## Fermi velocity, minimum optical phonon frequency, mean nearest-neighbour distance and density of states near the Fermi level across crystals that contain nickel

Calculations with PBE in VASP supplied the Fermi velocity, minimum optical phonon frequency, mean nearest-neighbour distance and density of states near the Fermi level shown for the 8 crystals that contain nickel in this table.

```
crystal	mean Fermi velocity (×10⁵ m/s)	min. optical phonon at Γ (cm⁻¹)	mean nearest-neighbour distance (Å)	DOS within 0.2 eV of the Fermi level (states/eV per atom)
NiPtSiGe (P4mm)	5.9	79	2.462	0.29
ZnInNiAs (P3m1)	6.6	102	2.493	0.44
NiP (NiAs type)	5.6	102	2.335	0.46
TiAlNiCu (P4mm)	3.6	145	2.544	0.80
AlNi2W (Heusler)	3.8	146	2.556	0.68
NiAs2 (fluorite)	5.5	156	2.540	0.32
Ni3Os (I4/mmm)	2.2	168	2.543	1.37
V2Ni (antifluorite)	2.3	215	2.419	1.93
```

Sorting the table by minimum optical phonon frequency shows the Fermi velocity changing in the opposite direction in most cases, if not in all. Compare NiAs2 with TiAlNiCu. The former has the higher minimum optical phonon frequency, 156 cm⁻¹ against 145 cm⁻¹, but its Fermi velocity is higher, 5.5 ×10⁵ m/s against 3.6 ×10⁵ m/s. No crystal here exceeds V2Ni in minimum optical phonon frequency, and none falls below NiPtSiGe, whose value of 79 cm⁻¹ compares with 215 cm⁻¹ for V2Ni.